### Table of densities for crystals of space group P4/mmm

For 7 crystals of space group P4/mmm, the table reports the densities as calculated with PBE in VASP 6.6.1. The formula of each crystal fixes its mean atomic mass, so this column is not a calculated result.

```
crystal   density (g/cm³)  mean atomic mass (u)
Ti2CdOs2            10.39                117.72
Lu2AsP               8.53                113.96
Sn3Te                7.05                120.93
NbCrCl               4.62                 60.12
Si5Se                3.82                 36.57
MgZrH4               3.74                 19.93
Na                   0.95                 22.99
```

The density ranges from 0.95 g/cm³ for Na to 10.39 g/cm³ for Ti2CdOs2. The density and the mean atomic mass mostly rise together: a higher density usually comes with a higher mean atomic mass. Against the trend, the mean atomic mass of Ti2CdOs2 is lower than that of Sn3Te, 117.72 u against 120.93 u, although its density is higher, 10.39 g/cm³ against 7.05 g/cm³. Sn3Te has the heavier atoms, yet Ti2CdOs2 has the higher density. The reason is the larger volume per atom of Sn3Te, 28.5 Å³ compared with 18.8 Å³.